The table collects calculated volume per atom, effective hole mass and formation energy for 9 crystals of three elements. The method was PBE, and the program VASP 6.6.1. The mean atomic mass is not a result of the calculations. It follows directly from the chemical formula. With PBE, volumes usually come out slightly too large, and densities correspondingly slightly too low.

```
crystal,structure,volume per atom (Å³),mean atomic mass (u),hole mass (mₑ),formation energy (eV/atom)
TaBiSe4,C2/c,32.777,118,0.4,-0.480
Y2Te2O,P-6m2,27.919,90,0.6,-1.903
Ga3In4P7,R3m,24.036,63,0.1,-0.280
AlGa4As5,I-4,23.700,68,0.1,-0.375
LaAsS3,P2_1/m,23.148,62,0.7,-1.161
LiSbS3,R3c,20.676,45,0.8,-0.347
La2ZnO4,Cmce,14.430,58,0.8,-2.785
LuScO3,R-3c,13.426,54,0.8,-3.400
Li4AuF5,R-3m,9.605,32,0.9,-2.431
```

As a rule, though not always, the crystals whose effective hole mass is larger are those whose mean atomic mass is lower. Not every pair fits, however. For Y2Te2O and Ga3In4P7 the effective hole mass is 0.6 mₑ and 0.1 mₑ, and the mean atomic mass is 90 u and 63 u, so the larger effective hole mass here goes with the higher mean atomic mass.